### Density, effective hole mass, formation energy and volume per atom of crystals of space group P3m1

Here we look at 14 crystals of space group P3m1. For each one, PBEsol calculations in VASP 6.6.1 gave the density, effective hole mass, formation energy and volume per atom shown in the table.

| crystal | density (g/cm³) | hole mass (mₑ) | formation energy (eV/atom) | volume per atom (Å³) |
|---|---|---|---|---|
| HgPbTe2 | 6.9 | 0.4 | −0.105 | 39.80 |
| MgCdTe2 | 4.8 | 0.3 | −0.597 | 33.83 |
| ZnPb3Se4 | 6.4 | 0.5 | −0.371 | 32.52 |
| MgCd5Te3Se3 | 5.4 | 0.2 | −0.527 | 30.98 |
| Al5GaSb6 | 4.4 | 0.2 | −0.108 | 29.22 |
| Hf2TiSnO8 | 3.2 | 1.6 | −2.747 | 28.07 |
| Cu5AuI6 | 6.5 | 0.4 | −0.234 | 27.16 |
| Cd8SeS7 | 4.9 | 0.4 | −0.609 | 25.22 |
| AlGa2In3P6 | 4.2 | 0.2 | −0.291 | 22.73 |
| HgPtS2 | 8.5 | 0.5 | −0.279 | 22.58 |
| SiGe2 | 4.4 | 0.1 | 0.014 | 21.73 |
| LiAg2BrCl2 | 5.1 | 0.8 | −0.848 | 20.08 |
| LaY3O6 | 6.0 | 1.1 | −3.597 | 13.93 |
| Al5In3N8 | 5.0 | 0.6 | −0.852 | 12.27 |

In most cases a crystal with a higher formation energy than another has a smaller effective hole mass. One pair that goes against it is HgPbTe2 (formation energy −0.105 eV/atom, effective hole mass 0.4 mₑ) and MgCd5Te3Se3 (formation energy −0.527 eV/atom, effective hole mass 0.2 mₑ). HgPbTe2 has the higher formation energy, yet its effective hole mass is larger. The formation energy ranges from −3.597 eV/atom for LaY3O6 up to 0.014 eV/atom for SiGe2. Not all of these crystals may be possible to make, and calculations of this kind cannot decide that. Some exist only on paper.